Crystals of space group C2/m: density, mean nearest-neighbour distance, band gap and formation energy

Below are the density, mean nearest-neighbour distance, band gap and formation energy of 14 crystals of space group C2/m. None of these numbers are measured. They come from r2SCAN+D3(BJ)-ATM calculations done in the unnamed code. These calculations do not show which of the crystals can be made in practice, and some are known only on paper.

```json
[
  {"crystal": "H4C9SN2", "density (g/cm³)": 1.7, "mean nearest-neighbour distance (Å)": 1.24, "band gap (eV)": 0.7, "formation energy (eV/atom)": 0.0764},
  {"crystal": "H4SeC9N2", "density (g/cm³)": 2.1, "mean nearest-neighbour distance (Å)": 1.26, "band gap (eV)": 0.0, "formation energy (eV/atom)": 0.1204},
  {"crystal": "ZnCd2C3N6", "density (g/cm³)": 4.7, "mean nearest-neighbour distance (Å)": 1.49, "band gap (eV)": 2.7, "formation energy (eV/atom)": -0.0823},
  {"crystal": "V2O5", "density (g/cm³)": 3.7, "mean nearest-neighbour distance (Å)": 1.79, "band gap (eV)": 1.6, "formation energy (eV/atom)": -2.2988},
  {"crystal": "Ga2O3", "density (g/cm³)": 6.0, "mean nearest-neighbour distance (Å)": 1.86, "band gap (eV)": 3.1, "formation energy (eV/atom)": -2.1165},
  {"crystal": "TaAlO4", "density (g/cm³)": 6.4, "mean nearest-neighbour distance (Å)": 1.86, "band gap (eV)": 4.7, "formation energy (eV/atom)": -3.2142},
  {"crystal": "GaInCu2O4", "density (g/cm³)": 6.4, "mean nearest-neighbour distance (Å)": 1.89, "band gap (eV)": 0.9, "formation energy (eV/atom)": -1.4005},
  {"crystal": "Li3Al2GaO6", "density (g/cm³)": 4.1, "mean nearest-neighbour distance (Å)": 1.96, "band gap (eV)": 6.2, "formation energy (eV/atom)": -2.7396},
  {"crystal": "GaInAu2O4", "density (g/cm³)": 10.1, "mean nearest-neighbour distance (Å)": 2.04, "band gap (eV)": 0.2, "formation energy (eV/atom)": -1.2412},
  {"crystal": "Li2GaInO4", "density (g/cm³)": 5.5, "mean nearest-neighbour distance (Å)": 2.04, "band gap (eV)": 3.6, "formation energy (eV/atom)": -2.0685},
  {"crystal": "GaInAg2O4", "density (g/cm³)": 7.3, "mean nearest-neighbour distance (Å)": 2.04, "band gap (eV)": 0.9, "formation energy (eV/atom)": -1.3195},
  {"crystal": "Sr4TiSnO8", "density (g/cm³)": 5.4, "mean nearest-neighbour distance (Å)": 2.11, "band gap (eV)": 3.7, "formation energy (eV/atom)": -3.0430},
  {"crystal": "VWS4", "density (g/cm³)": 5.7, "mean nearest-neighbour distance (Å)": 2.36, "band gap (eV)": 0.0, "formation energy (eV/atom)": -1.0258},
  {"crystal": "Ba6NO3F2", "density (g/cm³)": 5.9, "mean nearest-neighbour distance (Å)": 2.72, "band gap (eV)": 0.0, "formation energy (eV/atom)": -2.5740}
]
```

On the whole, the formation energy goes down as the band gap goes up: where the band gap is larger, the formation energy is usually lower. An example that does not fit is ZnCd2C3N6 against Ba6NO3F2: 2.7 eV against 0.0 eV in band gap, but −0.0823 eV/atom against −2.5740 eV/atom in formation energy, so the formation energy of ZnCd2C3N6 is higher. Going down the group in the series GaInCu2O4 −1.4005 eV/atom, GaInAg2O4 −1.3195 eV/atom, GaInAu2O4 −1.2412 eV/atom, the formation energy rises at every step.